**Mean nearest-neighbour distance and minimum direct gap computed for a set of single layers**

The table lists the mean nearest-neighbour distance and minimum direct gap of 9 single layers, calculated with PBE in CP2K 2026.2.

```
crystal     mean nearest-neighbour distance (Å)  minimum direct gap (eV)
CdPbBr4                                   2.876                     3.26
AlSbTe2Se                                 2.854                     1.20
CdBr2                                     2.840                     3.28
HfSnS4                                    2.566                     0.91
ScTeCl                                    2.455                     2.13
TiCdCl6                                   2.407                     2.05
CdGeCl6                                   2.390                     2.46
CoPS4                                     2.100                     0.97
Si4BrN4Cl3                                2.015                     2.64
```

In these results, minimum direct gap and mean nearest-neighbour distance did not appear to be related in any clear way. Of all entries, the mean nearest-neighbour distance of CdPbBr4 was largest (2.876 Å), and that of Si4BrN4Cl3 was smallest (2.015 Å).